**Crystals that contain oxygen compared by density and bulk modulus**

Here are 7 crystals that contain oxygen, each with its density and bulk modulus. None of these numbers is measured. They come from vdW-DF-C09 calculations that I ran in SIESTA.

\begin{tabular}{lrr}
\hline
crystal & density (g/cm³) & bulk modulus (GPa) \\
\hline
IrO2 (Pa-3) & 12.916 & 332.57 \\
WO3 (ReO3 type) & 6.939 & 248.39 \\
Zn3CuO4 (Pm-3m) & 7.081 & 201.83 \\
YGaO3 (cubic perovskite) & 6.200 & 194.06 \\
Ba2CaMoO6 (I4/m) & 5.764 & 123.08 \\
W2S5O (I4/mmm) & 4.941 & 119.19 \\
MgCdH4O4 (C2/m) & 3.919 & 64.74 \\
\hline
\end{tabular}

If I sort the table by density, IrO2 comes out on top at 12.916 g/cm³ and MgCdH4O4 at the bottom at 3.919 g/cm³. Crystals with a higher bulk modulus mostly turn out to have a higher density as well. The rule does not hold for WO3 compared with Zn3CuO4. Its bulk modulus is higher (248.39 GPa versus 201.83 GPa), but its density is lower (6.939 g/cm³ versus 7.081 g/cm³).